Crystals that contain lutetium, computed band gap, density and volume per atom

For 12 crystals that contain lutetium, band gap, density and volume per atom were computed. The method was PBEsol, and the program was the unnamed code. The table shows the results. The column for mean atomic mass is not a result of the calculations. It is taken from the formula.

```
crystal           structure  band gap (eV)  density (g/cm³)  mean atomic mass (u)  volume per atom (Å³)
Lu2C                   R-3m          0.000             10.1                   121                 19.93
LuNiSb         half-Heusler          0.215             10.0                   118                 19.65
LuBiO4               I4_1/a          0.613              9.9                    75                 12.57
LuSe              NiAs type          0.000              9.7                   127                 21.70
Lu4Sb3P               Pm-3m          0.000              9.0                   137                 25.32
LuCN                   C2/m          0.498              8.7                    67                 12.74
LuAlO3     cubic perovskite          3.023              8.5                    50                  9.75
LaLuAl2O6            P4/nbm          3.432              7.5                    46                 10.33
LuAlO3             P6_3/mmc          3.414              7.4                    50                 11.26
LuAsO4             I4_1/amd          3.816              6.9                    52                 12.54
LuSc4N5                I4/m          0.000              6.1                    42                 11.52
LuAl2GaO6                Cm          3.140              6.0                    39                 10.83
```

- The density is highest for Lu2C (10.1 g/cm³) and lowest for LuAl2GaO6 (6.0 g/cm³).
- Where the mean atomic mass is higher, the density is mostly higher too.
- Compare Lu4Sb3P and LuNiSb. For Lu4Sb3P, the mean atomic mass is 137 u, for LuNiSb it is 118 u. So the mean atomic mass of Lu4Sb3P is higher. But the density of Lu4Sb3P, 9.0 g/cm³, is lower than that of LuNiSb, 10.0 g/cm³.
- Lu4Sb3P is less dense than LuNiSb although its atoms are heavier. They take up more room (25.32 Å³ per atom against 19.65 Å³). That is the whole reason, since density is mean atomic mass over volume per atom.
- LuAsO4 and LaLuAl2O6 form a further exception. LuAsO4 has the higher mean atomic mass (52 u, with 46 u for LaLuAl2O6). Its density is nevertheless lower (6.9 g/cm³, with 7.5 g/cm³ for LaLuAl2O6).
- Why is LuAsO4 less dense than LaLuAl2O6, with heavier atoms? Its volume per atom is larger, 12.54 Å³ against 10.33 Å³. Since density is mean atomic mass over volume per atom, this fully explains it.
- For the 4 crystals that contain aluminium, the density averages 7.3 g/cm³. For the remaining crystals it averages 8.8 g/cm³.